Crystals of the CdI2 type: lattice parameter a and density

The table lists the lattice parameter a and density of 13 crystals of the CdI2 type, calculated with SevenNet-0+D3(BJ) in SevenNet.

```
crystal  a (Å)  density (g/cm³)
CaBr2     4.22             3.45
MgI2      4.14             4.58
SnSe2     3.85             6.15
MgBr2     3.83             3.80
ZrSe2     3.73             5.69
HfSe2     3.72             7.73
SnS2      3.67             4.46
ZrS2      3.64             3.96
MgCl2     3.62             2.34
HfS2      3.60             6.27
PtS2      3.54             8.23
SiS2      3.27             2.79
PtO2      3.16            10.48
```

No clear connection between the density and the lattice parameter a can be seen in this table. Among these crystals, the lattice parameter a is largest for CaBr2 (4.22 Å) and smallest for PtO2 (3.16 Å). Each step down the group in the series MgCl2 3.62 Å, MgBr2 3.83 Å, MgI2 4.14 Å leads to a higher lattice parameter a.